The table lists the electron affinity, minimum direct gap and ionisation energy of 18 films that contain nitrogen, as calculated at the LDA level with Quantum ESPRESSO 7.5. Prior to these calculations, the structures were relaxed with PBE.

| crystal | crystal structure | film | electron affinity (eV) | minimum direct gap (eV) | ionisation energy (eV) |
|---|---|---|---|---|---|
| YN(001) | rock salt | 9.8 Å | 3.3 | 0.19 | 3.52 |
| YScN2(110) | P4/mmm | 4.7 Å | 2.9 | 0.32 | 3.20 |
| CdSiN2(11-20) | R3m | 9.5 Å | 5.1 | 0.39 | 5.40 |
| Al5In2N7(0001) | – | 15 Å, In at the surface | 2.6 | 0.52 | 2.97 |
| Ge3N4(0001) | P6_3/m | 7.8 Å | 5.7 | 0.59 | 6.27 |
| InN(110) | zinc blende | 5.4 Å | 5.0 | 0.74 | 5.50 |
| Al2GaP2N(100) | I-4m2 | 7.3 Å | 4.4 | 0.77 | 5.18 |
| Ge15As2N18(0001) | – | 8 Å, As at the surface | 4.9 | 0.92 | 5.77 |
| MgAl2N2(11-20) | R-3m | 9.1 Å | 3.4 | 1.03 | 4.26 |
| GaInN2(110) | I-42d | 6.8 Å | 5.0 | 1.03 | 5.74 |
| Ta3N5(001) | Cmcm | 10.3 Å | 4.0 | 1.30 | 5.18 |
| Al2BN3(100) | Cmc2_1 | 4.5 Å | 3.1 | 1.76 | 4.83 |
| NbNO(110) | I4_1md | 7.0 Å | 4.9 | 1.81 | 6.63 |
| Sc2GaN3(10-10) | P-3m1 | 5.5 Å | 3.7 | 2.10 | 5.68 |
| Al3PN2(110) | Cmc2_1 | 10.1 Å | 3.7 | 2.41 | 5.84 |
| AlN(0001) | – | 15 Å, Al at the surface | 2.3 | 3.30 | 5.55 |
| Si2CN4(100) | Aea2 | 13.8 Å | 3.2 | 3.67 | 6.86 |
| BN(11-20) | wurtzite | 12.8 Å | 3.1 | 4.21 | 7.03 |

Crystals with a larger minimum direct gap tend to have a higher ionisation energy as well. Not every pair fits. For Al2BN3(100) the minimum direct gap is 1.76 eV and the ionisation energy is 4.83 eV. For Ge3N4(0001) they are 0.59 eV and 6.27 eV. The ionisation energy of Al2BN3(100) is lower, although its minimum direct gap is larger. Among the crystals listed, the ionisation energy is highest for BN(11-20), at 7.03 eV, and lowest for Al5In2N7(0001), at 2.97 eV.